**The maximum atomic spin moment and formation energy of crystals that contain strontium**

The maximum atomic spin moment and formation energy of 11 crystals that contain strontium were calculated with PBEsol by means of VASP 6.6.1. The values are reported in the table below.

| crystal | max. spin moment of an atom (μB) | formation energy (eV/atom) |
|---|---|---|
| SrYCoO4 (Cmmm) | 0.26 | -2.52 |
| NaSr6LiIr2O12 (R32) | 1.06 | -2.21 |
| Sr2VSnS6 (P-3m1) | 1.07 | -1.09 |
| SrNiWPbO6 (F-43m) | 1.58 | -1.96 |
| SrFeSiO2 (P4/mmm) | 2.36 | -0.73 |
| SrHfFe2O6 (R32) | 2.60 | -2.20 |
| Sr2MnAlO5F (Pmmm) | 2.60 | -2.82 |
| SrFe7O12 (Im-3) | 2.65 | -1.46 |
| Sr2CrCuO4 (P4/mmm) | 3.11 | -2.01 |
| SrMn7O12 (Im-3) | 3.73 | -1.89 |
| Sr3FeIrO6 (R-3c) | 3.78 | -2.10 |

Of all entries, the formation energy of SrFeSiO2 is the highest, with -0.73 eV/atom. The formation energy of Sr2MnAlO5F is the lowest, with -2.82 eV/atom. When the entries are compared, no systematic connection is found between the maximum atomic spin moment and the formation energy. The comparison of Sr2MnAlO5F with SrFe7O12 is instructive. With a maximum atomic spin moment of 2.60 μB and 2.65 μB, respectively, the two are almost alike in this respect, but their formation energies of -2.82 eV/atom and -1.46 eV/atom are clearly distinct.

The calculations do not establish that every one of these crystals can be made, and a number of them exist only on paper.